For 7 crystals that contain zinc I calculated the volume per atom and density with PET-OMat-S, using UPET, and collected the results below. The mean atomic mass is simply taken from each formula and isn't part of the calculated results.

| crystal | structure | volume per atom (Å³) | density (g/cm³) | mean atomic mass (u) |
|---|---|---|---|---|
| Mg3Zn2CdTe6 | P3m1 | 33.2 | 4.51 | 90 |
| Zn2CdHgTe4 | I-4 | 32.9 | 6.03 | 119 |
| ZnIn2S4 | I-4 | 25.0 | 4.02 | 60 |
| Mg3Zn3Cd2O8 | Cm | 13.4 | 4.81 | 39 |
| ZnIn4NiO8 | F-43m | 13.2 | 6.37 | 51 |
| MnZnNi2 | Pmmm | 12.1 | 8.18 | 59 |
| MnZnO3 | R-3 | 10.3 | 5.45 | 34 |

Crystals with a higher mean atomic mass mostly have a larger volume per atom as well, though not in every case. Compare MnZnNi2 and Mg3Zn3Cd2O8: MnZnNi2 has a mean atomic mass of 59 u and Mg3Zn3Cd2O8 one of 39 u, so MnZnNi2 has the higher mean atomic mass. Its volume per atom is smaller, though: 12.1 Å³ for MnZnNi2, 13.4 Å³ for Mg3Zn3Cd2O8. The 3 crystals that contain oxygen have a mean volume per atom of 12.3 Å³, the others one of 25.8 Å³. One caveat: these calculations say nothing about whether every crystal here can be made, and some are known only on paper.